# Crystals that contain phosphorus: calculated densities of states near the Fermi level

Calculations with RPBE in SIESTA were carried out for 13 crystals that contain phosphorus, and the resulting densities of states near the Fermi level are collected below. All calculations were performed on structures relaxed with PBE. The column of mean atomic mass is derived from the chemical formula alone.

| crystal | mean atomic mass (u) | DOS within 0.2 eV of the Fermi level (states/eV per atom) |
|---|---|---|
| MgSi2GeP4 (I-4) | 34.6 | 0.202 |
| TiP (P6_3/mmc) | 39.4 | 0.385 |
| ZnSi2GeP4 (I-4) | 39.8 | 0.235 |
| Si2GeSnP4 (I-4) | 46.4 | 0.308 |
| FeCoP (Amm2) | 48.6 | 0.514 |
| Cr2AsP (P-6m2) | 52.5 | 0.592 |
| FeRuP (Amm2) | 62.6 | 0.848 |
| MoP (WC type) | 63.5 | 0.401 |
| Zr2CoP (P2_1/m) | 68.1 | 0.828 |
| BaFe2AsP (I4mm) | 71.0 | 0.589 |
| TaNb3P4 (Cmmm) | 72.9 | 0.733 |
| TaNbAsP (Imm2) | 94.9 | 0.153 |
| Ir2P (antifluorite) | 138.5 | 0.311 |

- A clear connection between the density of states near the Fermi level and the mean atomic mass is not apparent in these data.
- At the ends of the range of the density of states near the Fermi level stand FeRuP (0.848 states/eV per atom) and TaNbAsP (0.153 states/eV per atom).
- If the table is divided, the 3 crystals that contain germanium give a mean density of states near the Fermi level of 0.248 states/eV per atom, and the others give 0.535 states/eV per atom.